Table of bulk modulus, density and transverse speed of sound for crystals of three elements

Calculations with PET-MAD-S 1.6 in UPET gave the bulk modulus, density and transverse speed of sound shown here. The table contains 11 crystals of three elements.

| crystal | bulk modulus (GPa) | density (g/cm³) | transverse speed of sound (km/s) |
|---|---|---|---|
| SnAs2S4 (Pnma) | 15.99 | 3.935 | 1.450 |
| Mg3CdTe4 (P-43m) | 35.83 | 4.240 | 1.647 |
| AlGa3Sb4 (P-4m2) | 49.34 | 5.164 | 2.309 |
| ZnCdSe2 (P3m1) | 53.00 | 5.423 | 1.945 |
| TiMoSe4 (Imma) | 58.58 | 6.008 | 2.745 |
| YCuS2 (I-42d) | 66.96 | 3.898 | 1.430 |
| Nb2WMo (Cmm2) | 154.25 | 11.392 | 2.377 |
| TaNbO4 (Pmn2_1) | 224.31 | 7.941 | 3.276 |
| Hf3TaC4 (Pm-3m) | 235.81 | 13.142 | 3.598 |
| Ti2VC3 (Immm) | 238.41 | 5.149 | 5.643 |
| Ti3MoC4 (I4/mmm) | 259.50 | 5.866 | 5.272 |

Crystals with a higher bulk modulus mostly have a higher transverse speed of sound as well. This is a tendency, and exceptions occur. Against the trend, the transverse speed of sound of YCuS2 is lower than that of AlGa3Sb4, at 1.430 km/s against 2.309 km/s. This holds although the bulk modulus of YCuS2 is higher, at 66.96 GPa against 49.34 GPa.

For the 3 crystals that contain carbon, the bulk modulus averages 244.57 GPa. For all others it averages 82.28 GPa. The highest bulk modulus in the table belongs to Ti3MoC4, at 259.50 GPa. The lowest belongs to SnAs2S4, at 15.99 GPa. Hf3TaC4 and Ti2VC3 agree closely in bulk modulus, with 235.81 GPa and 238.41 GPa. They differ clearly in transverse speed of sound, with 3.598 km/s and 5.643 km/s.